The table below lists the Young's modulus, lattice parameter a and Debye temperature of 8 crystals with the half-Heusler structure. I calculated all values with SevenNet-l3i5+D3(BJ) in SevenNet.

| crystal | Young's modulus (GPa) | a (Å) | elastic Debye temperature (K) |
|---|---|---|---|
| NbRhSi | 129.0 | 5.841 | 328 |
| YPtSb | 107.8 | 6.546 | 240 |
| YNiSb | 101.9 | 6.290 | 279 |
| HfRhBi | 97.5 | 6.366 | 202 |
| NbRhGe | 94.0 | 5.938 | 257 |
| YPdSb | 92.8 | 6.528 | 251 |
| ScPdAs | 46.8 | 6.119 | 200 |
| NbRhPb | 27.1 | 6.237 | 114 |

Crystals with a higher Young's modulus mostly have a higher Debye temperature as well. The tendency does not hold for YPtSb and NbRhGe. The Young's modulus of YPtSb is 107.8 GPa and that of NbRhGe is 94.0 GPa, but the Debye temperature of YPtSb, 240 K, is lower than the 257 K of NbRhGe.

The series YNiSb 279 K, YPdSb 251 K, YPtSb 240 K differs in a single element, taken from successive rows of one group, and the Debye temperature shrinks from each member to the next. The Debye temperature ranges from 114 K for NbRhPb to 328 K for NbRhSi.